**Worked example on crystals that contain gallium: density, elastic constant C13 and density of states near the Fermi level**

We calculated the density, elastic constant C13 and density of states near the Fermi level for 10 crystals that contain gallium with PBE in VASP. The results are given in the table.

| crystal | structure | density (g/cm³) | C13 (GPa) | DOS within 0.2 eV of the Fermi level (states/eV per atom) |
|---|---|---|---|---|
| GaH2F | P4/mmm | 3.2 | 10.1 | 0.1 |
| GaIr2Sb | P-6m2 | 13.0 | 122.9 | 0.4 |
| Ga3AsPN | P3m1 | 4.9 | 43.9 | 0.1 |
| GaBi | P4/mmm | 8.7 | 40.5 | 0.5 |
| MgGa2P2 | P6_3/mmc | 3.8 | 32.9 | 0.1 |
| GaIn2SbAs2 | P-3m1 | 6.6 | 46.5 | 0.5 |
| SrGa2Pd2 | I4/mmm | 7.0 | 64.7 | 0.6 |
| Al2Ga2PN3 | P3m1 | 4.2 | 74.9 | 0.1 |
| GaMoSi | P3_212 | 7.4 | 89.1 | 0.5 |
| GaNi3Hg2 | P4/mmm | 12.2 | 112.5 | 0.6 |

In this set, the elastic constant C13 ranged from 10.1 GPa for GaH2F to 122.9 GPa for GaIr2Sb. The table showed a tendency for the elastic constant C13 to be higher in crystals whose density was higher. One exception was GaBi. Its density of 8.7 g/cm³ was higher than the 4.2 g/cm³ of Al2Ga2PN3, but its elastic constant C13 of 40.5 GPa was lower than the 74.9 GPa of Al2Ga2PN3.